Listed below are the calculated minimum direct gaps of 9 crystals of four elements. The calculations were done with rVV10 in VASP 6.6.1. The crystal structures used here had been relaxed beforehand with PBEsol. Unlike the other columns, the mean atomic mass does not come from the calculations but simply from the formula.

| crystal | structure | minimum direct gap (eV) | mean atomic mass (u) |
|---|---|---|---|
| Rb2CdPbI6 | P4/mmm | 1.53 | 125.19 |
| Sc2GaInSe6 | R3 | 0.42 | 74.83 |
| KLaBrN | R3m | 2.42 | 67.98 |
| Cs4TiSnCl12 | P4/mmm | 2.30 | 62.42 |
| AlGaIn4P6 | Cm | 0.92 | 61.82 |
| YGa2InN4 | I-4m2 | 0.25 | 49.90 |
| AlGaIn2N4 | I-4 | 0.95 | 47.80 |
| YSc2InN4 | I-4m2 | 0.77 | 43.71 |
| AlGaInN3 | P2_1 | 1.67 | 42.26 |

In this table, the minimum direct gap and the mean atomic mass show no clear relation to each other. For the 6 crystals that contain indium, the mean minimum direct gap comes to 0.83 eV. The other crystals give a mean of 2.08 eV.